Calculations with r2SCAN in the unnamed code gave the change in volume per atom and maximum gap near the Fermi level of 14 point defects in crystals that contain carbon shown in the table.

```
crystal  crystal structure                                                               defect  change in volume (%)  max. gap near the Fermi level (eV)
RbCOF3              P2_1/c                                           Cs-doped, cell of 48 atoms                  2.18                                7.11
MgCN2             P6_3/mmc                                                              5.56% B                  0.15                                4.07
Al4CO4              Cmc2_1                                                              6.25% S                  2.26                                2.56
ZnCN2                I-42d                                           Ga-doped, cell of 48 atoms                 −0.54                                2.18
Si3SnC4              P-43m                                           Bi-doped, cell of 64 atoms                  0.49                                2.08
Y2C3N6                C2/m                                                             16.7% As                 25.78                                1.60
HfSiC2                P3m1                                           Al-doped, cell of 72 atoms                  0.38                                1.42
SiC            zinc blende                                                             12.5% Br                  9.73                                1.42
CaC2                  C2/m                                           Ge-doped, cell of 72 atoms                  1.32                                1.38
Si4SnC5              I-4m2                                           In-doped, cell of 50 atoms                  0.08                                1.33
CuCSN                  R3m                                                               25% Cd                 14.32                                1.31
Si5SnC6               P3m1                                            B-doped, cell of 48 atoms                  0.89                                1.26
Al2CS                  R3m  N-doped, −3.6% biaxial strain in the (0001) plane, cell of 28 atoms                 −0.72                                1.22
Mg2C          antifluorite                                           Se-doped, cell of 48 atoms                  2.48                                0.85
```

In this table, change in volume per atom does not follow maximum gap near the Fermi level in any clear way. Mean change in volume per atom: 9.93 % for the 4 crystals that contain nitrogen, 1.91 % for the rest. For In-doped Si4SnC5 and CuCSN with 25% Cd, maximum gap near the Fermi level is nearly the same, 1.33 eV and 1.31 eV. Change in volume per atom, at 0.08 % and 14.32 %, is clearly different. Among the crystals listed, change in volume per atom is largest for Y2C3N6 with 16.7% As and smallest for N-doped Al2CS, with 25.78 % and −0.72 % respectively.